Calculated minimum direct gap, layer spacing and energy above the bulk of sheets that contain magnesium

We calculated the minimum direct gap, layer spacing and energy above the bulk of 6 sheets that contain magnesium with rVV10, using the unnamed code, and the results are listed below.

| crystal | form | minimum direct gap (eV) | layer spacing (Å) | energy above the bulk (J/m²) |
|---|---|---|---|---|
| MgCl2 | 3 layers | 5.4 | 5.80 | 0.2 |
| MgI2 | 2 layers | 3.6 | 6.84 | 0.3 |
| MgPSe3 | 3 layers | 1.9 | 6.71 | 0.3 |
| MgMn2O8 | 2 layers | 1.6 | 5.76 | 0.3 |
| MgGeSn2O4 | 2 layers | 1.7 | 4.77 | 0.5 |
| MgH2O2 | 2 layers | 3.4 | 4.69 | 0.6 |

Crystals with a higher energy above the bulk tend to have a smaller layer spacing, though not in every case. The tendency does not hold for MgI2 and MgCl2. The energy above the bulk of MgI2 is 0.3 J/m² and that of MgCl2 is 0.2 J/m², but the layer spacing of MgI2 (6.84 Å) is larger than that of MgCl2 (5.80 Å). Among these crystals, MgH2O2 has the highest energy above the bulk (0.6 J/m²) and MgCl2 the lowest (0.2 J/m²).